## Calculated band gaps of crystals of three elements

Calculated with PBE+U in Quantum ESPRESSO, the band gaps of 8 crystals of three elements are collected in the table below. Prior to the calculations, each structure was relaxed with LDA. Unlike the other columns, the mean atomic mass is taken from the formula rather than calculated.

```
crystal  structure  mean atomic mass (u)  band gap (eV)
MgHfO3        P4mm                    50            2.1
MgTiO3        P4mm                    24            3.3
MgZrO3        P4mm                    33            2.3
AlCuO2        R-3m                    31            2.5
AlAgO2        R-3m                    42            1.7
MgZnO2      P4/mmm                    30            2.2
AlAuO2        R-3m                    64            0.8
MgSnO3        P4mm                    38            1.5
```

At the top of the band gap range sits MgTiO3 with 3.3 eV. At the bottom is AlAuO2 with 0.8 eV. By and large, mean atomic mass decreases as band gap increases across these crystals. Against the tendency, MgHfO3 shows a larger band gap than MgSnO3 (2.1 eV vs. 1.5 eV), while its mean atomic mass is higher (50 u vs. 38 u). Along the series MgTiO3 3.3 eV, MgZrO3 2.3 eV, MgHfO3 2.1 eV, one element moves down its group and the band gap falls at each step.